The band gap and mean nearest-neighbour distance of crystals that contain caesium

Calculated values of the band gap and mean nearest-neighbour distance are given below for 7 crystals that contain caesium. They were obtained with r2SCAN, using VASP.

```json
[
  {"crystal": "CsK2NaCl4 (Amm2)", "band gap (eV)": 4.49, "mean nearest-neighbour distance (Å)": 3.0199},
  {"crystal": "Cs2MnTe2 (Ibam)", "band gap (eV)": 1.94, "mean nearest-neighbour distance (Å)": 3.2247},
  {"crystal": "CsZnBi (P4/nmm)", "band gap (eV)": 0.00, "mean nearest-neighbour distance (Å)": 3.1869},
  {"crystal": "Cs4Sn3S3 (Fmm2)", "band gap (eV)": 0.00, "mean nearest-neighbour distance (Å)": 2.9600},
  {"crystal": "CsHgIBr2 (P4/mmm)", "band gap (eV)": 0.00, "mean nearest-neighbour distance (Å)": 3.0973},
  {"crystal": "CsVMo2O8 (P-3m1)", "band gap (eV)": 0.00, "mean nearest-neighbour distance (Å)": 1.9062},
  {"crystal": "Cs2K3AgTeO2 (P-4m2)", "band gap (eV)": 1.45, "mean nearest-neighbour distance (Å)": 2.6589}
]
```

Within this set of crystals, the band gap shows no evident dependence on the mean nearest-neighbour distance. At one end of the range lies Cs2MnTe2, with a mean nearest-neighbour distance of 3.2247 Å, and at the other end lies CsVMo2O8, with a mean nearest-neighbour distance of 1.9062 Å. A nearly equal mean nearest-neighbour distance is found for Cs2MnTe2 (3.2247 Å) and CsZnBi (3.1869 Å), whereas the band gap is 1.94 eV for the former and 0.00 eV for the latter.